## Computed Fermi velocities of crystals of two elements

Below you will find Fermi velocities of 6 crystals of two elements. The numbers come from PBE+D3 calculations run in GPAW. We did not relax the structures in this step. That had already been done with PBE. Keep in mind that the mean atomic mass is taken from the formula rather than calculated.

| crystal | mean atomic mass (u) | mean Fermi velocity (×10⁵ m/s) |
|---|---|---|
| HgTe (P6_3/mmc) | 164.09 | 2.6 |
| LiAu2 (CdI2 type) | 133.63 | 13.8 |
| BaSi (Cmcm) | 82.71 | 2.9 |
| LiAg2 (CdI2 type) | 74.23 | 11.1 |
| LiCu2 (CdI2 type) | 44.68 | 10.1 |
| SiC (rock salt) | 20.05 | 5.2 |

There is no obvious pattern connecting mean atomic mass with Fermi velocity in the table. In LiCu2 10.1 ×10⁵ m/s, LiAg2 11.1 ×10⁵ m/s, LiAu2 13.8 ×10⁵ m/s, where only one element changes down a group, the Fermi velocity increases step by step. For Fermi velocity, the mean is 11.7 ×10⁵ m/s across the 3 crystals that contain lithium and 3.6 ×10⁵ m/s across the others. The Fermi velocity is highest for LiAu2, at 13.8 ×10⁵ m/s, and lowest for HgTe, at 2.6 ×10⁵ m/s.